For 12 point defects in crystals that contain manganese, the outward shift of the neighbours, maximum shift of a host atom and maximum atomic spin moment were computed at the PBEsol level in VASP and are listed here.

<table>
<tr><th>crystal</th><th>crystal structure</th><th>defect</th><th>mean outward shift of neighbours (Å)</th><th>max. shift of a host atom (Å)</th><th>max. spin moment of an atom (μB)</th></tr>
<tr><td>Na4MnSN2</td><td>P4/mmm</td><td>Na vacancy (10-fold site), cell of 31 atoms</td><td>−1.209</td><td>1.21</td><td>0.10</td></tr>
<tr><td>CsKMnH6</td><td>F-43m</td><td>H vacancy, cell of 35 atoms</td><td>0.197</td><td>0.27</td><td>3.50</td></tr>
<tr><td>CsMnCl3</td><td>R3m</td><td>Cs vacancy (site 3 of 3), cell of 29 atoms</td><td>0.037</td><td>0.20</td><td>4.32</td></tr>
<tr><td>MnSi</td><td>P2_13</td><td>Mn vacancy, cell of 31 atoms</td><td>−0.034</td><td>0.17</td><td>1.11</td></tr>
<tr><td>TaMnB4</td><td>R3m</td><td>Ta-on-Mn antisite, +1% biaxial strain in the (0001) plane, cell of 24 atoms</td><td>0.067</td><td>0.13</td><td>1.20</td></tr>
<tr><td>Li2MnF6</td><td>P4_2/mnm</td><td>Li vacancy, cell of 35 atoms</td><td>0.057</td><td>0.13</td><td>2.62</td></tr>
<tr><td>ZrMn2</td><td>cubic Laves</td><td>Zr-on-Mn antisite, cell of 24 atoms</td><td>0.118</td><td>0.12</td><td>0.80</td></tr>
<tr><td>MnS2</td><td>Pa-3</td><td>Mn vacancy, cell of 23 atoms</td><td>0.085</td><td>0.09</td><td>1.44</td></tr>
<tr><td>MnInNi2</td><td>Heusler</td><td>Mn vacancy, cell of 31 atoms</td><td>0.043</td><td>0.05</td><td>3.48</td></tr>
<tr><td>MnB2</td><td>P6/mmm</td><td>Mn vacancy, cell of 23 atoms</td><td>−0.039</td><td>0.05</td><td>2.24</td></tr>
<tr><td>MnAlGe</td><td>P4/nmm</td><td>Al-on-Ge antisite, cell of 24 atoms</td><td>0.003</td><td>0.05</td><td>1.89</td></tr>
<tr><td>MnCr2S4</td><td>spinel</td><td>Cr-on-Mn antisite, cell of 28 atoms</td><td>−0.011</td><td>0.01</td><td>3.87</td></tr>
</table>

In this table, the maximum shift of a host atom and the maximum atomic spin moment showed no clear relation to each other.